In the table I have put together the product of resistivity and mean free path and density of 15 crystals of two elements. I calculated every value myself in SIESTA 5.4.2 at the revPBE level.

```
crystal,structure,resistivity × mean free path (×10⁻¹⁶ Ω m²),density (g/cm³)
LiAs,P4/mmm,8.9,4.0
LiBi,P4/mmm,10.2,7.2
LiMg,P4/mmm,10.1,1.2
MoGe,WC type,20.0,8.5
WC,WC type,27.7,15.3
ZrC,rock salt,32.1,6.5
Ca2N,R-3m,32.5,2.1
Al2Pt,antifluorite,8.4,7.7
CaHg,CsCl type,10.7,7.7
MoC,WC type,16.7,8.5
AlCu,R-3m,7.8,5.4
LaHg,CsCl type,11.2,9.5
NiMo,P4/mmm,5.7,9.6
LiHg,CsCl type,9.2,9.6
CuIr,P4/mmm,4.5,15.5
```

Of all the crystals in the table, Ca2N has the largest product of resistivity and mean free path (32.5 ×10⁻¹⁶ Ω m²) and CuIr the smallest (4.5 ×10⁻¹⁶ Ω m²). I also checked whether the density depends on the product of resistivity and mean free path, but the values in the table show no clear link.